Results for films with (110) faces: density of states near the Fermi level, surface energy and mean nearest-neighbour distance

Below are density of states near the Fermi level, surface energy and mean nearest-neighbour distance for 18 films with (110) faces, as obtained from calculations with PBE in VASP 6.6.1.

```
crystal        crystal structure    film  DOS within 0.2 eV of the Fermi level (states/eV per atom)  surface energy (J/m²)  mean nearest-neighbour distance (Å)
Pt(110)                      fcc   4.2 Å                                                      2.687                   1.97                               2.6675
AlAgRhRu(110)              F-43m   8.7 Å                                                      1.443                   1.50                               2.5975
Nb(110)                      bcc   9.4 Å                                                      1.351                   2.07                               2.7711
Co(110)                      fcc   7.5 Å                                                      1.131                   2.43                               2.3754
FeCoNi2(110)                Pmm2   6.1 Å                                                      1.096                   1.98                               2.4476
YCu(110)               CsCl type   7.4 Å                                                      0.924                   1.09                               2.9287
TiBeCo2(110)             Heusler   5.9 Å                                                      0.871                   2.53                               2.3537
FePd(110)                 P4/mmm  15.3 Å                                                      0.824                   1.78                               2.6378
Zr2CuOs(110)              P4/mmm   9.2 Å                                                      0.783                   1.60                               2.7405
ZnFeNiSn(110)               P4mm   6.4 Å                                                      0.719                   0.72                               2.5444
NaIn(110)              CsCl type   8.0 Å                                                      0.679                   0.36                               3.2229
LuInAu2(110)             Heusler   7.4 Å                                                      0.536                   0.87                               2.9780
SrAg2(110)                  Imma   6.2 Å                                                      0.412                   0.68                               2.9565
MgAu(110)              CsCl type   9.3 Å                                                      0.345                   0.81                               2.8190
AlRh(110)              CsCl type  12.7 Å                                                      0.329                   1.78                               2.5534
Ni2RuSi6(110)               Immm  12.7 Å                                                      0.290                   1.11                               2.3307
ZnRuB4(110)                 Pmm2   4.9 Å                                                      0.275                   0.69                               1.8337
CsNaAu2(110)              P4/mmm   8.3 Å                                                      0.098                   0.15                               3.1652
```

- A higher surface energy mostly goes with a higher density of states near the Fermi level in this table.
- The tendency does not hold for TiBeCo2(110) compared with AlAgRhRu(110). With surface energy values of 2.53 J/m² and 1.50 J/m², their densities of states near the Fermi level are 0.871 states/eV per atom and 1.443 states/eV per atom, so the density of states near the Fermi level of TiBeCo2(110) is lower.
- The density of states near the Fermi level ranges from 0.098 states/eV per atom for CsNaAu2(110) to 2.687 states/eV per atom for Pt(110).
- Pt(110) and FeCoNi2(110) are nearly matched in surface energy, at 1.97 J/m² and 1.98 J/m². Their density of states near the Fermi level values, 2.687 states/eV per atom and 1.096 states/eV per atom, are not.